The minimum optical phonon frequency and shear modulus of 10 crystals of space group Pmn2_1 were obtained from PET-OMAD-S calculations run in UPET, and the results are tabulated here.

| crystal | min. optical phonon at Γ (cm⁻¹) | shear modulus (GPa) |
|---|---|---|
| HfPtSi2 | 87.94 | 61.94 |
| Pt2SiSn | 51.73 | 52.10 |
| InPd2P | 75.76 | 39.35 |
| Al3AsP2 | 74.73 | 40.26 |
| SiGe2Pb | 34.28 | 26.78 |
| LiCuCl2 | 36.31 | 7.69 |
| LiCuBr2 | 32.21 | 7.50 |
| Pd2SiGe | 94.72 | 53.95 |
| Li3BiO4 | 69.66 | 27.88 |
| LiCuI2 | 30.05 | 8.84 |

The minimum optical phonon frequency ranged from 30.05 cm⁻¹ for LiCuI2 to 94.72 cm⁻¹ for Pd2SiGe. Crystals with a higher shear modulus mostly had a higher minimum optical phonon frequency as well. One counterexample was Pt2SiSn, whose shear modulus of 52.10 GPa was higher than that of InPd2P, at 39.35 GPa. Its minimum optical phonon frequency, 51.73 cm⁻¹, was nevertheless lower than the 75.76 cm⁻¹ found for InPd2P. Of the crystals in the table, 3 contain copper. Their minimum optical phonon frequency averaged 32.86 cm⁻¹, whereas the others averaged 69.83 cm⁻¹.